Results on density of states near the Fermi level and density for crystals that contain tungsten

For 8 crystals that contain tungsten, density of states near the Fermi level and density were calculated with the unnamed code at the PBEsol level, and the results are collected below.

```
crystal,structure,DOS within 0.2 eV of the Fermi level (states/eV per atom),density (g/cm³)
TaW7,C2/m,0.388,19.192
Co2RhW,P4/mmm,0.673,13.814
TiNb2WC4,P3m1,0.550,7.834
TiNiCuW,F-43m,1.334,10.992
Cr2WP3,P-6m2,0.554,8.284
TiCuPtW,P4mm,1.007,13.992
CrAlWC,P6_3mc,0.731,9.501
Ti2Al5W,P4/mmm,0.527,5.602
```

No clear connection between density and density of states near the Fermi level appears in these results. Of the crystals listed, 4 contain titanium. Their mean density of states near the Fermi level is 0.855 states/eV per atom, while the remaining ones average 0.587 states/eV per atom. The highest density of states near the Fermi level in the table belongs to TiNiCuW, at 1.334 states/eV per atom, and the lowest to TaW7, at 0.388 states/eV per atom.